### Table of net spin moment per atom, volume per atom and density for crystals that contain cobalt

The table below lists the net spin moment per atom, volume per atom and density of 19 crystals that contain cobalt, as calculated with SCAN in VASP.

```
crystal            net moment per atom (μB)  volume per atom (Å³)  density (g/cm³)
Al2CoNi (Heusler)                       0.3                  11.6             6.16
CoSi (CsCl type)                        0.5                  10.4             6.93
Fe3CoB4 (Imm2)                          0.6                   7.8             7.15
ZnFeCoSi (F-43m)                        1.0                  11.7             7.38
CoCu2 (fluorite)                        0.7                  13.8             7.45
FeCoB (Fmmm)                            1.2                   8.7             7.96
FeCo (CsCl type)                        2.4                  11.2             8.49
FeCo (Cmmm)                             2.3                  11.2             8.51
FeCo3 (P4/mmm)                          2.0                  10.9             8.88
MnFeCoNi9 (P4mm)                        1.3                  10.7             9.00
Co2AgSn (F-43m)                         0.9                  15.1             9.50
CoMo (CsCl type)                        1.2                  13.4             9.58
Co3Rh (P-6m2)                           1.5                  11.5            10.07
Co2Pd (CdI2 type)                       1.3                  12.2            10.20
CoNi6Pt (R-3m)                          0.8                  11.2            11.27
HfCo (CsCl type)                        0.5                  15.6            12.67
Co2Ir (I4/mmm)                          0.0                  11.7            14.70
CoW (WC type)                           0.5                  13.0            15.49
CoPt (CsCl type)                        1.2                  13.5            15.60
```

When the net spin moment per atom is compared with the volume per atom across the table, no systematic trend emerges. The mean net spin moment per atom is 1.5 μB among the 7 crystals that contain iron and 0.8 μB among those that do not. For Al2CoNi and Co3Rh, the volumes per atom agree closely (11.6 Å³ and 11.5 Å³), while the net spin moment per atom is 0.3 μB for the first and 1.5 μB for the second.